Below are the density, mean nearest-neighbour distance and effective hole mass of 8 crystals that contain lanthanum. These were computed, not measured. We used r2SCAN as run in VASP. The mean atomic mass in the table followed directly from each formula.

| crystal | density (g/cm³) | mean nearest-neighbour distance (Å) | hole mass (mₑ) | mean atomic mass (u) |
|---|---|---|---|---|
| La2YAlO6 (P2_1) | 5.4 | 2.02 | 1.85 | 49.0 |
| LaAl2BiO6 (P4/mmm) | 7.7 | 2.04 | 1.16 | 49.8 |
| LaNbSn2O6 (R-3) | 6.1 | 2.10 | 0.69 | 56.5 |
| NaLaHf2O6 (Amm2) | 7.5 | 2.14 | 1.42 | 61.5 |
| La2Sc2N3F3 (Pm) | 5.1 | 2.21 | 1.39 | 46.7 |
| LaLuO3 (P-6m2) | 6.0 | 2.30 | 1.79 | 72.4 |
| LaMgPO (R-3m) | 4.4 | 2.45 | 0.72 | 52.5 |
| CsKLaAgCl6 (F-43m) | 3.2 | 2.94 | 0.94 | 63.1 |

CsKLaAgCl6 had the largest mean nearest-neighbour distance in the table, 2.94 Å. La2YAlO6 had the smallest, 2.02 Å. We saw a tendency in the table. Where the density was higher, the mean nearest-neighbour distance was mostly smaller. The tendency failed for NaLaHf2O6 and La2YAlO6. NaLaHf2O6 had a higher density (7.5 g/cm³ against 5.4 g/cm³). But its mean nearest-neighbour distance of 2.14 Å was larger than the 2.02 Å of La2YAlO6.